Crystals of three elements: calculated elastic constant C33, longitudinal speed of sound, Poisson's ratio and Debye temperature

I calculated elastic constant C33, longitudinal speed of sound, Poisson's ratio and Debye temperature for 15 crystals of three elements with PET-OMAD-S, using UPET. The results are collected in the table below.

| crystal | C33 (GPa) | longitudinal speed of sound (km/s) | Poisson's ratio | elastic Debye temperature (K) |
|---|---|---|---|---|
| Al4AsP3 (P3m1) | 154 | 6.974 | 0.290 | 456.37 |
| Ge4TeS3 (R-3m) | 90 | 4.656 | 0.270 | 315.98 |
| InCuAg2 (P3m1) | 152 | 3.727 | 0.378 | 216.27 |
| Al2NiCu (R3m) | 241 | 5.497 | 0.356 | 370.46 |
| AlGa5Bi6 (P3m1) | 74 | 2.951 | 0.301 | 165.53 |
| AlGa2As3 (P3m1) | 130 | 4.902 | 0.261 | 325.56 |
| HfMo2N3 (P-3m1) | 410 | 6.547 | 0.339 | 495.74 |
| MgHfAs2 (R-3m) | 121 | 4.277 | 0.277 | 289.60 |
| SiSn2C5 (R3m) | 350 | 6.148 | 0.363 | 414.53 |
| BaLiAs (P6_3/mmc) | 54 | 3.937 | 0.213 | 262.66 |
| CdSnF6 (R-3) | 45 | 2.737 | 0.126 | 233.70 |
| GaInO3 (P6_3/mmc) | 270 | 6.476 | 0.314 | 496.21 |
| TiTaAl2 (P4/mmm) | 205 | 5.495 | 0.278 | 400.24 |
| Si14GePb (P-42m) | 122 | 6.434 | 0.275 | 430.14 |
| GeSn4Te5 (I4) | 103 | 3.141 | 0.273 | 187.16 |

I find the highest Poisson's ratio for InCuAg2 (0.378) and the lowest for CdSnF6 (0.126). In most cases I see a higher Poisson's ratio go along with a higher elastic constant C33. AlGa2As3 and AlGa5Bi6 are an exception. AlGa2As3 has the higher elastic constant C33 (130 GPa against 74 GPa). Yet its Poisson's ratio is lower, at 0.261 against 0.301.